Computed volume per atom and elastic constant C13 of crystals of space group R3m

The table lists 7 crystals of space group R3m together with their volume per atom and elastic constant C13. All values were calculated with MACE-MPA-0 in MACE 0.3.16.

\begin{tabular}{lrr}
\hline
crystal & volume per atom (Å³) & C13 (GPa) \\
\hline
Al3In2Sb4As & 30.862 & 27.86 \\
HgGeSb2 & 33.366 & 30.92 \\
Fe3GeSn & 15.035 & 32.12 \\
Al3Ga2AsN4 & 13.344 & 49.79 \\
NiCuAgSn & 15.633 & 72.37 \\
HfSi4C5 & 11.694 & 106.10 \\
HfMoCN & 11.027 & 164.00 \\
\hline
\end{tabular}

On the whole, a higher elastic constant C13 goes with a smaller volume per atom in this table. A few crystals may not follow this. HgGeSb2 and Al3In2Sb4As go against this tendency. HgGeSb2 has the higher elastic constant C13 of the two (30.92 GPa and 27.86 GPa), but its volume per atom of 33.366 Å³ is larger than that of Al3In2Sb4As, which is 30.862 Å³. HfMoCN has the highest elastic constant C13 in the table, 164.00 GPa. At the other end, Al3In2Sb4As has the lowest elastic constant C13, 27.86 GPa.

Calculations of this kind do not show whether all of these crystals can be made. Some of them exist only on paper.